This table summarizes band gaps of 8 crystals of space group Cm, as computed at the optB88-vdW level with CP2K. Before the present calculations, each structure was relaxed with r2SCAN. Mean atomic mass is derived from composition, not from the calculations.

```
crystal,band gap (eV),mean atomic mass (u)
TaNb3AsP3,0.0,78.4
HfTiSi3Ge,0.0,63.9
TaNb3As2P2,0.0,83.9
Ta5NbC3,0.0,114.9
Al5GaSb6,0.9,77.9
Al5GaAs6,1.5,54.5
Al4GaAs5,1.6,55.2
Al5GaP6,1.8,32.5
```

- The series Al5GaP6 1.8 eV, Al5GaAs6 1.5 eV, Al5GaSb6 0.9 eV shows band gap dropping with every step down the group.
- A larger band gap mostly goes with a lower mean atomic mass, though not in every case.
- An exception is Al5GaSb6, whose band gap of 0.9 eV exceeds that of HfTiSi3Ge (0.0 eV), yet whose mean atomic mass (77.9 u) is higher than that of HfTiSi3Ge (63.9 u).
- The 4 crystals that contain gallium have a mean band gap of 1.4 eV, the others 0.0 eV.